Results for films with (100) faces that contain oxygen: ionisation energy, band gap and mean nearest-neighbour distance

This table gives the ionisation energy, band gap and mean nearest-neighbour distance for 12 films with (100) faces that contain oxygen. The values come from calculations with r2SCAN, done in the unnamed plane-wave code.

```json
[
  {"crystal": "LaAgSO(100)", "crystal structure": "P4/nmm", "film": "16.4 Å", "ionisation energy (eV)": 4.1, "band gap (eV)": 1.431, "mean nearest-neighbour distance (Å)": 2.467},
  {"crystal": "LaBiTeO2(100)", "crystal structure": "I4mm", "film": "4.0 Å", "ionisation energy (eV)": 4.6, "band gap (eV)": 1.947, "mean nearest-neighbour distance (Å)": 2.346},
  {"crystal": "CsRbO2(100)", "crystal structure": "Imm2", "film": "10.5 Å", "ionisation energy (eV)": 2.1, "band gap (eV)": 1.396, "mean nearest-neighbour distance (Å)": 2.163},
  {"crystal": "Hf2N2O(100)", "crystal structure": "C2/m", "film": "4.4 Å", "ionisation energy (eV)": 5.0, "band gap (eV)": 1.944, "mean nearest-neighbour distance (Å)": 2.033},
  {"crystal": "SnO2(100)", "crystal structure": "rutile", "film": "9.7 Å", "ionisation energy (eV)": 8.4, "band gap (eV)": 2.221, "mean nearest-neighbour distance (Å)": 2.028},
  {"crystal": "Mg2SnO4(100)", "crystal structure": "Pbam", "film": "13.0 Å", "ionisation energy (eV)": 6.8, "band gap (eV)": 2.324, "mean nearest-neighbour distance (Å)": 1.995},
  {"crystal": "YNbO4(100)", "crystal structure": "P2_1", "film": "10.2 Å", "ionisation energy (eV)": 7.1, "band gap (eV)": 3.251, "mean nearest-neighbour distance (Å)": 1.988},
  {"crystal": "SrCaTi2O6(100)", "crystal structure": "I-42m", "film": "5.4 Å", "ionisation energy (eV)": 5.8, "band gap (eV)": 3.640, "mean nearest-neighbour distance (Å)": 1.948},
  {"crystal": "CaLi2SiO4(100)", "crystal structure": "I-42m", "film": "7.5 Å", "ionisation energy (eV)": 7.2, "band gap (eV)": 4.207, "mean nearest-neighbour distance (Å)": 1.782},
  {"crystal": "WO3(100)", "crystal structure": "P4/ncc", "film": "10.5 Å", "ionisation energy (eV)": 9.0, "band gap (eV)": 1.837, "mean nearest-neighbour distance (Å)": 1.776},
  {"crystal": "SiO2(100)", "crystal structure": "P4_32_12", "film": "5.0 Å", "ionisation energy (eV)": 8.9, "band gap (eV)": 6.665, "mean nearest-neighbour distance (Å)": 1.621},
  {"crystal": "LiGeBO4(100)", "crystal structure": "I-4", "film": "11.3 Å", "ionisation energy (eV)": 7.5, "band gap (eV)": 4.247, "mean nearest-neighbour distance (Å)": 1.570}
]
```

The mean nearest-neighbour distance of LaAgSO(100) is 2.467 Å, the largest in the table. The mean nearest-neighbour distance of LiGeBO4(100) is 1.570 Å, the smallest. The table shows an inverse link. A larger mean nearest-neighbour distance mostly comes with a lower ionisation energy. SnO2(100) and SrCaTi2O6(100) go against this tendency. The mean nearest-neighbour distance of SnO2(100) is larger, 2.028 Å against 1.948 Å. Yet its ionisation energy is higher, 8.4 eV against 5.8 eV. The mean nearest-neighbour distance is almost equal for Hf2N2O(100) (2.033 Å) and SnO2(100) (2.028 Å). The ionisation energy, however, is 5.0 eV for Hf2N2O(100) and 8.4 eV for SnO2(100).